# Computed maximum gap near the Fermi level and defect formation energy of point defects in crystals that contain sulfur

Using VASP 6.6.1 with PBE+D3(BJ), we calculated the maximum gap near the Fermi level and defect formation energy of 13 point defects in crystals that contain sulfur, and the results are collected in the table.

\begin{tabular}{lrrrr}
\hline
crystal & crystal structure & defect & max. gap near the Fermi level (eV) & defect formation energy (eV) \\
\hline
Al2SeS & P-6m2 & S interstitial, cell of 73 atoms & 1.264 & -1.2 \\
WSeS & R3m & S-on-Se antisite, cell of 36 atoms & 0.861 & -0.6 \\
Hf2Se3S & P3m1 & S-on-Se antisite (site 3 of 3), cell of 24 atoms & 0.400 & -0.5 \\
Sb4Te3S3 & P1 & Te vacancy (site 3 of 3), cell of 39 atoms & 0.352 & 1.3 \\
ZrHfSn2S8 & P3m1 & S vacancy (site 2 of 8), cell of 35 atoms & 0.641 & 1.7 \\
WS2 & R3m & S vacancy (site 2 of 2), cell of 35 atoms & 0.573 & 1.9 \\
ZnCdP2S6 & C2 & P-on-S antisite (site 2 of 3), cell of 30 atoms & 1.468 & 2.1 \\
In6Se5S & Cm & Se vacancy (site 3 of 5), cell of 35 atoms & 0.466 & 2.2 \\
Bi2SO5 & Aem2 & H interstitial, cell of 33 atoms & 2.255 & 2.3 \\
Ga3InSe2S2 & P3m1 & In vacancy, cell of 31 atoms & 0.923 & 2.5 \\
W2SeS3 & Pmm2 & S vacancy (site 1 of 3), cell of 23 atoms & 0.590 & 3.4 \\
Hf5SeS9 & P3m1 & S vacancy (site 8 of 9), cell of 44 atoms & 0.267 & 4.1 \\
HfSeS & P3m1 & Hf vacancy, +1.5\% biaxial strain in the (0001) plane, cell of 26 atoms & 1.162 & 7.1 \\
\hline
\end{tabular}

The H interstitial in Bi2SO5 has the largest maximum gap near the Fermi level in the table, at 2.255 eV, and the S vacancy in Hf5SeS9 the smallest, at 0.267 eV. No clear relation between maximum gap near the Fermi level and defect formation energy appears in this table.

Defect energies here are for neutral defects, with atoms exchanged with the pure elements.